Calculations with MACE-MPA-0 in MACE 0.3.16 give the outward shift of the neighbours and defect formation energy of the 13 point defects in crystals that contain aluminium collected in the table.

| crystal | crystal structure | defect | mean outward shift of neighbours (Å) | defect formation energy (eV) |
|---|---|---|---|---|
| AlGa2P3 | P3m1 | Al vacancy, cell of 23 atoms | -0.140 | 3.3 |
| Al5Ga3As8 | Cm | Al vacancy (site 2 of 4), cell of 31 atoms | -0.235 | 3.1 |
| Y2ScAlN4 | R-3m | Al-on-Sc antisite, cell of 32 atoms | -0.051 | 2.7 |
| TiTaAl6 | P4/mmm | Al vacancy (next to 8 Al and 4 Ti), cell of 31 atoms | -0.019 | 2.2 |
| Al2GaInN4 | I-4 | In-on-Ga antisite, cell of 32 atoms | 0.144 | 1.3 |
| AlGa3In2As6 | Cm | As-on-In antisite (site 2 of 2), cell of 24 atoms | -0.051 | 1.3 |
| Al4CuRu | P4/mmm | Cu vacancy, cell of 23 atoms | 0.016 | 1.1 |
| Al2GaSb3 | P3m1 | Sb-on-Al antisite (site 4 of 4), cell of 36 atoms | 0.199 | 1.1 |
| Al6InP7 | R3m | In-on-Al antisite (site 4 of 6), cell of 42 atoms | 0.144 | 0.9 |
| MnAlGe | P4/nmm | Al-on-Mn antisite, cell of 24 atoms | 0.037 | 0.8 |
| AlBN2 | P3m1 | B-on-Al antisite, cell of 36 atoms | -0.197 | 0.2 |
| Al2NiRu | P4/mmm | Ru-on-Ni antisite, cell of 32 atoms | 0.009 | 0.0 |
| Al3In4As2P5 | R3m | P-on-As antisite (next to 1 Al and 3 In), cell of 42 atoms | -0.079 | -0.3 |

In this table, outward shift of the neighbours and defect formation energy show no clear relation to each other. The defect energies are for neutral defects, with atoms exchanged with the pure elements.